The table below lists the density, effective hole mass and effective electron mass of 11 crystals that contain selenium, which I calculated with PBEsol in VASP.

| crystal | density (g/cm³) | hole mass (mₑ) | electron mass (mₑ) |
|---|---|---|---|
| Mg5Te4Se (R3m) | 3.71 | 0.463 | 0.2 |
| Li3SbSe3 (R-3) | 4.05 | 1.130 | 0.5 |
| Zr2Se3S (C2) | 4.06 | 2.410 | 1.0 |
| MgAl2Se4 (spinel) | 4.23 | 0.616 | 0.4 |
| Zn2Sn2SeS3 (P3m1) | 4.36 | 0.500 | 0.5 |
| Na2Cd3Se3S (R3m) | 4.48 | 0.322 | 0.1 |
| Mg3Zn5Se8 (Pm) | 4.50 | 0.375 | 0.1 |
| MgZnCd2Se4 (P1) | 5.00 | 0.247 | 0.1 |
| NaBiTeSe (P3m1) | 5.26 | 0.140 | 0.3 |
| Zn4Be2Te3Se3 (Cm) | 5.36 | 0.256 | 0.2 |
| GaInTl2Se4 (I-42m) | 7.18 | 0.450 | 0.4 |

Looking at the effective hole masses and densities together, a larger effective hole mass is mostly accompanied by a lower density. The tendency does not hold for GaInTl2Se4 and MgZnCd2Se4. The effective hole mass of GaInTl2Se4 is larger (0.450 mₑ, against 0.247 mₑ for MgZnCd2Se4). Its density is higher (7.18 g/cm³, against 5.00 g/cm³). I obtain the highest density for GaInTl2Se4, with 7.18 g/cm³, and the lowest for Mg5Te4Se, with 3.71 g/cm³.